## Computed maximum atomic spin moment and gap between filled and empty levels, point defects in crystals that contain silicon

Below are maximum atomic spin moment and gap between filled and empty levels for 11 point defects in crystals that contain silicon. All values come from PBE0@PBE calculations run in GPAW. The geometries come from a prior relaxation with PBE.

| crystal | crystal structure | defect | max. spin moment of an atom (μB) | gap between filled and empty levels (eV) |
|---|---|---|---|---|
| Mg2SiGeN4 | Pc | Bi-doped, cell of 32 atoms | 0.11 | 1.62 |
| Si3Ge3N8 | Cc | N vacancy (site 4 of 8), cell of 27 atoms | 0.13 | 1.70 |
| Si5GeN8 | I-4 | N vacancy (next to 1 Ge and 2 Si), cell of 27 atoms | 0.17 | 1.68 |
| LiSiNO | Pca2_1 | N vacancy, cell of 31 atoms | 0.17 | 2.34 |
| MgZnSi2N4 | P2_1 | 12.5% C | 0.20 | 2.22 |
| Si3N4 | I-43d | C-doped, cell of 28 atoms | 0.22 | 2.98 |
| SiC | P6_3mc | 16.7% Sb | 0.23 | 1.84 |
| Si3GeSn2N8 | Pm | 12.5% C | 0.24 | 2.15 |
| Si3GeO8 | P2/m | 12.5% N | 0.30 | 3.31 |
| SiSn3O8 | Cmmm | N-doped, cell of 24 atoms | 0.31 | 3.40 |
| SiO2 | P4_12_12 | Si vacancy, cell of 23 atoms | 0.56 | 2.52 |

Crystals with larger maximum atomic spin moments mostly have larger gaps between filled and empty levels as well. SiC with 16.7% Sb and the N vacancy in LiSiNO go against this. SiC with 16.7% Sb has the larger maximum atomic spin moment (0.23 μB against 0.17 μB), yet its gap between filled and empty levels, 1.84 eV, is smaller than that of the N vacancy in LiSiNO, 2.34 eV. A further case is Si3GeSn2N8 with 12.5% C against C-doped Si3N4. Although Si3GeSn2N8 with 12.5% C has the larger maximum atomic spin moment (0.24 μB versus 0.22 μB), its gap between filled and empty levels is smaller, at 2.15 eV compared with 2.98 eV for C-doped Si3N4. The Si vacancy in SiO2 and Bi-doped Mg2SiGeN4 mark the two ends of the range in maximum atomic spin moment, with 0.56 μB and 0.11 μB. Crystals that contain nitrogen, 7 in number, average 0.18 μB in maximum atomic spin moment, compared with 0.35 μB for the rest.